This table lists the densities of states near the Fermi level of 12 crystals that contain aluminium, calculated with PBE+SOC in Elk. For the structures, we relied on a prior relaxation with PBE. The mean atomic mass column comes straight from the chemical formula, not from the calculations.

| crystal | structure | DOS within 0.2 eV of the Fermi level (states/eV per atom) | mean atomic mass (u) |
|---|---|---|---|
| Al2Ni | I4/mmm | 0.271 | 37.6 |
| Al2Pt | I4/mmm | 0.245 | 83.0 |
| AlCo | CsCl type | 0.424 | 43.0 |
| LiAl2Ir | Heusler | 0.393 | 63.3 |
| AlGa3 | P4/mmm | 0.401 | 59.0 |
| AlSn3 | P4/mmm | 0.529 | 95.8 |
| Al2Co | I4/mmm | 0.496 | 37.6 |
| ZrAl | WC type | 1.167 | 59.1 |
| ScAl3 | Cu3Au type | 0.330 | 31.5 |
| ZrAlCu2 | Heusler | 0.323 | 61.3 |
| AlCd3 | P4/mmm | 0.338 | 91.1 |
| AlNi3C | Pm-3m | 0.434 | 43.0 |

Sorting by mean atomic mass doesn't bring the density of states near the Fermi level into any clear order here. Among these, ZrAl has the highest density of states near the Fermi level (1.167 states/eV per atom) and Al2Pt has the lowest density of states near the Fermi level (0.245 states/eV per atom). AlGa3 and ZrAl have nearly the same mean atomic mass (59.0 u and 59.1 u), but clearly different values of density of states near the Fermi level: 0.401 states/eV per atom and 1.167 states/eV per atom.